**Crystals of space group Cmc2_1 that contain sulfur and their volume per atom and density**

The volume per atom and density given below for 7 crystals of space group Cmc2_1 that contain sulfur were obtained from MACE-MPA-0+D3(BJ) calculations performed with MACE. The mean atomic mass is fixed by the chemical formula and is therefore not a result of the calculations.

| crystal | mean atomic mass (u) | volume per atom (Å³) | density (g/cm³) |
|---|---|---|---|
| Zn3Te2S | 80.57 | 25.1 | 5.338 |
| Cd3Se2S | 87.87 | 27.7 | 5.271 |
| Mg2CdSeS2 | 50.69 | 24.5 | 3.432 |
| Li2SnS3 | 38.13 | 21.3 | 2.978 |
| Zn3Se2S | 64.36 | 21.8 | 4.912 |
| GaInS3 | 56.14 | 22.0 | 4.242 |
| RbNaS3 | 40.93 | 26.9 | 2.524 |

The values of density span the interval between 2.524 g/cm³, for RbNaS3, and 5.338 g/cm³, for Zn3Te2S. On the whole, the mean atomic mass tends to be higher where the density is higher. Zn3Te2S and Cd3Se2S provide a counterexample. The density of Zn3Te2S is higher (5.338 g/cm³ against 5.271 g/cm³), but the mean atomic mass of Zn3Te2S is lower (80.57 u against 87.87 u).